This table holds calculated defect formation energy and outward shift of the neighbours for 8 point defects in crystals that contain niobium. The method is PBEsol, and the program is the unnamed code.

```
crystal	crystal structure	defect	defect formation energy (eV)	mean outward shift of neighbours (Å)
TiNbAl12W2	Pmmm	Ti-on-Al antisite (site 4 of 6), cell of 32 atoms	0.48	-0.009
TaNb3Al12	P2/m	Nb-on-Al antisite (site 6 of 6), cell of 32 atoms	1.31	0.022
NbMoN2	P-6m2	N vacancy, cell of 35 atoms	2.09	0.004
Ti3NbSi3Ge	Pm	Si vacancy (site 2 of 3), cell of 31 atoms	2.39	-0.028
Ta2Nb4C3	Cm	Nb vacancy (site 1 of 4), cell of 26 atoms	5.03	0.076
K2TaNbO6	Cm	O vacancy (site 2 of 4), cell of 29 atoms	5.71	0.071
Ba2NbGaO6	P4/mmm	Ba vacancy, cell of 29 atoms	8.81	0.047
La3NbO7	Cmcm	Nb vacancy, cell of 43 atoms	17.10	0.290
```

The outward shift of the neighbours is mostly larger where the defect formation energy is higher. Compare the Si vacancy in Ti3NbSi3Ge with the Nb-on-Al antisite in TaNb3Al12. With 2.39 eV, the Si vacancy in Ti3NbSi3Ge has the higher defect formation energy (against 1.31 eV), yet its outward shift of the neighbours of -0.028 Å is smaller than the 0.022 Å of the Nb-on-Al antisite in TaNb3Al12. The 3 crystals that contain oxygen have a mean outward shift of the neighbours of 0.136 Å. The others average 0.013 Å. Defect energies are for neutral defects, with atoms exchanged with the pure elements.